**Calculated volume per atom, minimum optical phonon frequency and maximum zone-centre phonon frequency without LO shift of crystals of three elements**

This table gathers calculated values of volume per atom, minimum optical phonon frequency and maximum zone-centre phonon frequency without LO shift for 7 crystals of three elements. The calculations used LDA and were run in SIESTA. The mean atomic mass is set by the formula, not by the calculations.

| crystal | mean atomic mass (u) | volume per atom (Å³) | min. optical phonon at Γ (cm⁻¹) | max. phonon at Γ, no LO shift (cm⁻¹) |
|---|---|---|---|---|
| TaVN2 (P-3m1) | 65 | 9.4 | 224.27 | 611 |
| TiTaRu2 (Heusler) | 108 | 14.6 | 172.99 | 229 |
| TiNiSi4 (R-3m) | 36 | 14.2 | 160.50 | 426 |
| VSbC2 (R3m) | 49 | 16.0 | 95.71 | 727 |
| ZrHf2Se6 (P-31m) | 102 | 23.2 | 60.04 | 235 |
| TaAsI (P-6m2) | 128 | 22.0 | 38.06 | 215 |
| GaAgSe2 (I-42d) | 84 | 23.9 | 16.34 | 250 |

Among these crystals, VSbC2 has the highest maximum zone-centre phonon frequency without LO shift (727 cm⁻¹) and TaAsI the lowest (215 cm⁻¹). As a general tendency, the mean atomic mass is lower in crystals whose maximum zone-centre phonon frequency without LO shift is higher. For TaVN2 and TiNiSi4 the pattern is reversed: TaVN2 leads in maximum zone-centre phonon frequency without LO shift (611 cm⁻¹ against 426 cm⁻¹), yet its mean atomic mass is higher (65 u against 36 u).